Crystals that contain selenium, mean nearest-neighbour distance and density

For 13 crystals that contain selenium I calculated the mean nearest-neighbour distance and density with PBEsol, running the calculations in VASP. The table lists the results. Note on the mean atomic mass: it is derived from the formula, not from the calculations.

| crystal | structure | mean nearest-neighbour distance (Å) | density (g/cm³) | mean atomic mass (u) |
|---|---|---|---|---|
| OsSbSe | P2_1/c | 2.5058 | 10.9 | 130.3 |
| Pb3Se2S | Immm | 2.9908 | 8.2 | 135.3 |
| Sn2Pb6Te5Se3 | Amm2 | 3.0758 | 7.9 | 147.2 |
| Ce4Se3O4 | Amm2 | 2.4552 | 7.1 | 78.3 |
| SbSe | NiAs type | 2.9670 | 6.8 | 100.4 |
| La4SeSO4 | P2/m | 2.5201 | 6.2 | 73.1 |
| Ge4SnSe5 | I4/mmm | 2.7331 | 5.9 | 80.4 |
| MgHfIn2Se4 | P-3m1 | 2.6529 | 5.9 | 93.5 |
| YSbSe3 | Cc | 2.6932 | 5.9 | 89.5 |
| Pd4TeSeS6 | P1 | 2.2442 | 5.8 | 68.7 |
| Cd5TeSe2S2 | I-4m2 | 2.6063 | 5.4 | 91.2 |
| Mn3SeO6 | R3 | 1.9136 | 5.3 | 34.0 |
| Mg5HgTe4Se2 | P3m1 | 2.6836 | 4.4 | 82.5 |

Of all the crystals here, Sn2Pb6Te5Se3 has the largest mean nearest-neighbour distance (3.0758 Å) and Mn3SeO6 the smallest mean nearest-neighbour distance (1.9136 Å). Crystals with a higher mean atomic mass mostly have a larger mean nearest-neighbour distance as well. This does not hold for OsSbSe and Ge4SnSe5: OsSbSe has the higher mean atomic mass of the two, 130.3 u against 80.4 u, and still the smaller mean nearest-neighbour distance, 2.5058 Å against 2.7331 Å. Calculations of this kind do not show whether all of these crystals can be made, and some of them exist only on paper.